Results for crystals that contain cobalt: Young's modulus, Debye temperature and density

For 12 crystals that contain cobalt, the Young's modulus, Debye temperature and density were calculated with PET-OMat-S in UPET. The values are collected in the following table.

```
crystal	structure	Young's modulus (GPa)	elastic Debye temperature (K)	density (g/cm³)
Nb2Co2CuAg	Pmna	169.8	363.3	9.10
Co2Ni	Cm	243.1	487.6	9.06
FeCo6Pt7	C2/m	236.0	345.5	15.54
CoRhRu	Imm2	343.5	494.9	11.34
CoCu	P4/mmm	140.5	358.1	8.92
CoNiPt6Si8	Cm	182.1	344.9	10.83
ZrCo6Si2Ge4	P-6m2	255.2	506.7	7.87
Nb3Co2NiRu6	Pmm2	279.5	441.1	10.50
Fe2Co3Pd3	P4mm	181.5	381.5	9.78
Fe3CoNi4B4	Amm2	286.4	600.6	7.96
CoNiCu2	P4mm	183.2	413.1	8.99
Nb2CoCu	Pm	168.9	366.6	8.73
```

A crystal with a higher Debye temperature usually also has a higher Young's modulus, with some exceptions. Fe2Co3Pd3 and FeCo6Pt7 run against this tendency. Fe2Co3Pd3 has the higher Debye temperature of the two (381.5 K and 345.5 K), while its Young's modulus is lower (181.5 GPa and 236.0 GPa). The highest Young's modulus in the table belongs to CoRhRu (343.5 GPa), the lowest to CoCu (140.5 GPa).